# Calculated values of effective electron mass and mean nearest-neighbour distance for crystals of space group P4/mmm

Using VASP 6.6.1, PBEsol calculations were carried out for 9 crystals of space group P4/mmm. The table holds their calculated effective electron mass and mean nearest-neighbour distance.

\begin{tabular}{lrr}
\hline
crystal & electron mass (mₑ) & mean nearest-neighbour distance (Å) \\
\hline
CaMgSe2 & 0.276 & 2.8433 \\
Ba3ZrHf2O9 & 0.507 & 2.2470 \\
La2AlGaO6 & 0.539 & 2.0491 \\
LaLu2YO6 & 0.661 & 2.2426 \\
BaSn3Pb2O9 & 0.224 & 2.2110 \\
Li4BrCl3 & 0.423 & 2.8440 \\
KLaMg2O4 & 0.330 & 2.1930 \\
YAl2InN4 & 0.162 & 2.1703 \\
K3BaSe2I & 0.332 & 3.3083 \\
\hline
\end{tabular}

In this set, the mean nearest-neighbour distance did not follow the effective electron mass in any clear way. Averaged over the 3 crystals that contain lanthanum, the effective electron mass was 0.510 mₑ, against 0.321 mₑ for the rest. LaLu2YO6 had the largest effective electron mass, at 0.661 mₑ, and YAl2InN4 the smallest, at 0.162 mₑ.